**Calculated formation energy, Debye temperature and Young's modulus of crystals of four elements**

Listed here are formation energy, Debye temperature and Young's modulus for 11 crystals of four elements. The values were obtained from calculations with PBEsol in the unnamed code.

| crystal | structure | formation energy (eV/atom) | elastic Debye temperature (K) | Young's modulus (GPa) |
|---|---|---|---|---|
| Cd3HgSe3S | R3m | −0.48 | 177.0 | 42.3 |
| HfTi2TaN4 | Pmm2 | −1.67 | 600.6 | 409.9 |
| Mg2AlAuTe4 | I-42m | −0.52 | 176.8 | 39.0 |
| Y3Sc2InAs6 | P3m1 | −1.21 | 323.9 | 110.6 |
| ZnAlNO | Pca2_1 | −1.52 | 605.9 | 197.7 |
| ZrTaCo4Si4 | Cmmm | −0.73 | 544.9 | 302.4 |
| MgZn3Cd2O6 | R3 | −1.49 | 328.7 | 84.0 |
| Li5HfAs2N | P4/mmm | −0.78 | 435.7 | 120.4 |
| AlGaInSb3 | P6_3mc | −0.07 | 228.9 | 62.2 |
| NbIn2SbO8 | Cm | −1.84 | 351.9 | 99.4 |
| MgCd3Te2Se2 | P3m1 | −0.57 | 169.9 | 35.9 |

AlGaInSb3 shows the highest formation energy of the table and NbIn2SbO8 the lowest. In general, the Debye temperature is lower where the formation energy is higher.

Not all crystals follow this pattern. For ZrTaCo4Si4, the formation energy is −0.73 eV/atom and thus higher than the −1.49 eV/atom of MgZn3Cd2O6, while the Debye temperature of ZrTaCo4Si4 (544.9 K) is higher than that of MgZn3Cd2O6 (328.7 K). Against the tendency as well, a Debye temperature of 228.9 K is computed for AlGaInSb3, which is higher than the 169.9 K of MgCd3Te2Se2, although the formation energy of AlGaInSb3 (−0.07 eV/atom) is higher than that of MgCd3Te2Se2 (−0.57 eV/atom). Averaged over the 3 crystals that contain oxygen, the formation energy is −1.62 eV/atom. The remaining crystals average −0.75 eV/atom.